Listed here are 14 crystals that contain phosphorus with their mean nearest-neighbour distance and density. The values come from calculations with PET-OMAD-S+D3(BJ), run in UPET 0.3.1. Only the formula is needed for the mean atomic mass, which is therefore not a result of the calculations.

\begin{tabular}{lrrrr}
\hline
crystal & structure & mean nearest-neighbour distance (Å) & density (g/cm³) & mean atomic mass (u) \\
\hline
In3As2P & C2 & 2.56 & 5.50 & 87.5 \\
AlIn3P4 & R3m & 2.45 & 4.39 & 61.9 \\
LiZnP & half-Heusler & 2.42 & 3.94 & 34.4 \\
Al3GaSbAs2P & Pm & 2.42 & 4.12 & 56.7 \\
Al2In2AsP3 & Amm2 & 2.41 & 4.12 & 56.4 \\
Ga4In2As3P3 & Cm & 2.41 & 5.10 & 68.9 \\
Ga5SbAs2P2 & I-4m2 & 2.41 & 5.16 & 68.2 \\
AlGa2In3P6 & Pm & 2.38 & 4.37 & 58.1 \\
Ga5As3P2 & R3m & 2.37 & 5.03 & 63.5 \\
Al2GaInP4 & I-42m & 2.36 & 3.60 & 45.3 \\
AlGa4P5 & R3m & 2.33 & 3.90 & 46.1 \\
Zn3P2 & P4\_2/nmc & 2.32 & 4.97 & 51.6 \\
Ga2B3P5 & Imm2 & 2.03 & 3.84 & 32.7 \\
InB3P2N2 & Pmm2 & 1.64 & 3.69 & 29.7 \\
\hline
\end{tabular}

Crystals with a higher density tend to have a higher mean atomic mass as well. Compared with Al3GaSbAs2P, Zn3P2 has a higher density, 4.97 g/cm³ against 4.12 g/cm³. Even so, its mean atomic mass of 51.6 u is lower than that of Al3GaSbAs2P, 56.7 u. That Al3GaSbAs2P is less dense than Zn3P2 while having heavier atoms follows from the volumes. Each atom of Al3GaSbAs2P takes up 22.85 Å³, each atom of Zn3P2 17.26 Å³, and density is the mean atomic mass divided by this volume.